**Table of c-axis product of resistivity and mean free path and formation energy for crystals of space group P4/mmm**

The following values of c-axis product of resistivity and mean free path and formation energy for 7 crystals of space group P4/mmm are calculated, not measured. The calculations used r2SCAN as implemented in the unnamed plane-wave code.

```
crystal   c-axis product of resistivity and mean free path (×10⁻¹⁶ Ω m²)  formation energy (eV/atom)
V3Mo                                                                4.08                      -0.066
TaCo2Ru                                                             6.15                      -0.103
AlCuRh2                                                             7.07                      -0.565
Ti2CuRu                                                             8.10                      -0.435
Ti2AlRu3                                                           10.06                      -0.850
InAg2Ge                                                            11.42                       0.155
Zr2Hf2C                                                            11.79                      -0.322
```

Knowing the c-axis product of resistivity and mean free path of a crystal in this set gives little indication of its formation energy. The c-axis product of resistivity and mean free path is largest for Zr2Hf2C, at 11.79 ×10⁻¹⁶ Ω m², and smallest for V3Mo, at 4.08 ×10⁻¹⁶ Ω m².